### Crystals that contain chlorine: calculated Poisson's ratio and electronic permittivity

We calculate the Poisson's ratio and electronic permittivity of 13 crystals that contain chlorine with PBEsol, using the unnamed plane-wave code, and collect the results in the table below.

| crystal | structure | Poisson's ratio | electronic relative permittivity |
|---|---|---|---|
| NaLi2Sc3N3Cl3 | Cm | 0.260 | 5.05 |
| La2BrCl5 | Pm | 0.277 | 4.05 |
| K2BrClO6 | R3m | 0.230 | 2.66 |
| Cs2PtClF5 | I4mm | 0.280 | 2.51 |
| CaCl2 | Pnnm | 0.258 | 2.86 |
| Cs4ZrGeCl12 | R-3m | 0.273 | 3.03 |
| Ca2Cl3F | Pmn2_1 | 0.253 | 3.18 |
| ScBr2Cl | Pm | 0.215 | 3.66 |
| Th2BrN2Cl | P2_1/m | 0.262 | 6.39 |
| CsSnCl3 | Pnma | 0.302 | 3.79 |
| Th2BrN2Cl | P4mm | 0.263 | 6.36 |
| CsAg2BrCl2 | P2_1/m | 0.287 | 3.53 |
| Ba4I2BrClF4 | I4mm | 0.282 | 3.47 |

The electronic permittivity goes up and down with no clear dependence on the Poisson's ratio. A similar Poisson's ratio does not guarantee a similar electronic permittivity: NaLi2Sc3N3Cl3 and CaCl2 have 0.260 and 0.258, but 5.05 and 2.86.

The electronic permittivity ranges from 2.51 for Cs2PtClF5 up to 6.39 for Th2BrN2Cl (P2_1/m). The mean electronic permittivity is 5.93 for the 3 crystals that contain nitrogen and 3.27 for the rest.